# Selected crystals that contain oxygen and their calculated band gaps

Listed below are 9 crystals that contain oxygen together with their band gaps. These quantities were computed with r2SCAN, and the calculations were run in GPAW. The calculations rest on crystal structures obtained beforehand by relaxation with PBEsol. Of the quantities listed, the mean atomic mass alone is taken from the formula and not from the calculations.

```
crystal      structure  band gap (eV)  mean atomic mass (u)
Hg2GePbO6          R32           0.00                  77.7
In2CdO4         spinel           1.55                  58.0
SrTiO3            P4mm           2.32                  36.7
Na2TaNbO6         P4/m           2.43                  41.6
Si2GeSnO8           Pm           3.06                  31.3
BaSr2TiMoO8        R3m           3.10                  45.0
K3LiCr2O8        P-3m1           3.16                  25.4
ZrO2            Pca2_1           4.43                  41.1
CaMgO2            R-3m           5.08                  24.1
```

As a rule, though with some deviations, the crystals whose mean atomic mass is higher are those whose band gap is smaller. A counterexample is provided by BaSr2TiMoO8 and SrTiO3. With a mean atomic mass of 45.0 u, BaSr2TiMoO8 exceeds the 36.7 u of SrTiO3 in this respect, yet its band gap is larger: 3.10 eV, as opposed to 2.32 eV for SrTiO3. The values of the band gap span the interval between 0.00 eV, found for Hg2GePbO6, and 5.08 eV, found for CaMgO2.